Scope: 9 crystals that contain yttrium. Quantities: minimum optical phonon frequency, volume per atom and maximum zone-centre phonon frequency without LO shift. All were calculated with optB88-vdW in SIESTA.

| crystal | structure | min. optical phonon at Γ (cm⁻¹) | volume per atom (Å³) | max. phonon at Γ, no LO shift (cm⁻¹) |
|---|---|---|---|---|
| Y3C2Br | P-3m1 | −52.39 | 19.62 | 534 |
| YNiBi | half-Heusler | 150.10 | 22.66 | 181 |
| Y2TiPbO6 | R32 | −281.99 | 15.10 | 670 |
| Y4Bi3Sb | Pm-3m | 51.17 | 30.95 | 153 |
| YPtBi | half-Heusler | 114.62 | 25.70 | 156 |
| YSc2InN4 | I4/mmm | 94.19 | 12.86 | 536 |
| YNbO4 | P-4m2 | −197.50 | 11.68 | 634 |
| Y2InN3 | P-3m1 | 92.94 | 14.22 | 552 |
| YAlO3 | cubic perovskite | −59.84 | 10.28 | 778 |

In most cases, a larger volume per atom goes with a lower maximum zone-centre phonon frequency without LO shift. Y2TiPbO6 and YSc2InN4 do not fit. With 15.10 Å³ against 12.86 Å³, Y2TiPbO6 has the larger volume per atom. Its maximum zone-centre phonon frequency without LO shift, 670 cm⁻¹, is nonetheless higher than that of YSc2InN4, 536 cm⁻¹. A negative entry in this table marks an imaginary frequency. Such a mode means the structure is unstable as given.